The values in the table were obtained from PBEsol calculations in VASP and cover the minimum optical phonon frequency and maximum zone-centre phonon frequency without LO shift of 19 crystals of four elements.

| crystal | structure | min. optical phonon at Γ (cm⁻¹) | max. phonon at Γ, no LO shift (cm⁻¹) |
|---|---|---|---|
| TaNbAg2O6 | Amm2 | 37.94 | 842.1 |
| Ba2ScNbO6 | Amm2 | 88.26 | 735.4 |
| SiGeS2O2 | C2 | 69.90 | 1024.7 |
| TiRuSb2O6 | C2/m | -402.56 | 741.1 |
| YScAlN3 | Imm2 | -218.75 | 603.7 |
| LiAlSn2O6 | R3 | 151.07 | 678.5 |
| CsKHCl | P4mm | 40.45 | 534.5 |
| BaTiCO | P3m1 | 107.97 | 635.6 |
| ScAlGa2N4 | Cmmm | 140.46 | 681.3 |
| Sr2ZrGeO6 | Fm-3m | -103.08 | 825.8 |
| Na2InAgF6 | Fm-3m | -131.95 | 514.2 |
| ZnIn4P4S | R3m | 36.64 | 354.6 |
| Al2InBiP2 | Cm | 49.43 | 429.7 |
| Mg2ZrPbO6 | Fm-3m | -303.48 | 861.6 |
| K2LaScTe4 | C2/m | 59.44 | 203.7 |
| AlBiAsP | P3m1 | 35.07 | 442.9 |
| GaIn4As3P2 | R3m | 32.93 | 315.4 |
| Ti2NbWO8 | Immm | -98.64 | 681.9 |
| Nb2WCN2 | Amm2 | 223.50 | 651.9 |

The highest maximum zone-centre phonon frequency without LO shift in the table was found for SiGeS2O2 (1024.7 cm⁻¹), the lowest maximum zone-centre phonon frequency without LO shift for K2LaScTe4 (203.7 cm⁻¹). The maximum zone-centre phonon frequency without LO shift did not follow the minimum optical phonon frequency in any clear way across these crystals. The 9 crystals that contain oxygen had a mean maximum zone-centre phonon frequency without LO shift of 780.7 cm⁻¹, against 473.2 cm⁻¹ for the remaining crystals. Negative entries in the phonon table stood for imaginary frequencies, and where they appeared, the structure was judged not to be stable in this form.